### Distance to the site's neighbours and substitution energy of point defects in crystals that contain oxygen

For this table I ran MACE with MACE-MPA-0 on 19 point defects in crystals that contain oxygen and took their distance to the site's neighbours and substitution energy from the output.

| crystal | crystal structure | defect | mean distance to neighbours (Å) | substitution energy (eV) |
|---|---|---|---|---|
| MgZnO2 | R-3m | Al-doped, cell of 28 atoms | 2.00 | -1.86 |
| ThSeO | P4/nmm | S-doped, cell of 24 atoms | 3.24 | -0.27 |
| Zn2CdO3 | Imm2 | In-doped, cell of 30 atoms | 2.10 | 0.04 |
| In2Si2O7 | Fd-3m | Cd-doped, cell of 44 atoms | 2.13 | 1.39 |
| TiIrO4 | Cmmm | Cl-doped, cell of 24 atoms | 2.40 | 1.59 |
| Mg2Zn3O5 | R3m | Cl-doped, cell of 30 atoms | 2.42 | 2.08 |
| Zn3GaInO6 | R3m | Cd-doped, cell of 44 atoms | 2.31 | 2.09 |
| Mg2Pt3O8 | R-3m | In-doped, cell of 26 atoms | 2.25 | 2.30 |
| NaBiO3 | R-3 | Hg-doped, cell of 30 atoms | 2.46 | 2.32 |
| Ba2AlOsO6 | Fm-3m | K-doped, cell of 30 atoms | 2.82 | 2.59 |
| LaHf2AgO6 | Pmn2_1 | Cl-doped, cell of 40 atoms | 2.53 | 2.78 |
| MgTi2O5 | Cmcm | In-doped, cell of 48 atoms | 2.17 | 3.27 |
| KLaTi2O6 | Pmm2 | H-doped, cell of 40 atoms | 2.04 | 3.29 |
| SiGeO4 | P2_12_12 | Bi-doped, cell of 24 atoms | 2.13 | 4.22 |
| Na2Be2O3 | P2_1/c | Hg-doped, cell of 28 atoms | 2.44 | 4.29 |
| HfTiCO | R3m | Sn-doped, cell of 28 atoms | 2.45 | 4.43 |
| La2O3 | P-3m1 | N-doped, cell of 30 atoms | 2.73 | 4.66 |
| CaCdC2O6 | R-3 | Ag-doped, cell of 40 atoms | 2.41 | 7.14 |
| Sc6TeO12 | R-3 | Pb-doped, cell of 38 atoms | 2.25 | 7.20 |

I can't find any clear relation between substitution energy and distance to the site's neighbours in this table. Split by whether they contain zinc, the crystals give mean substitution energies of 0.59 eV (those 4) and 3.41 eV (the rest). These are neutral defects, with energies referred to the pure elements for the atoms added or removed.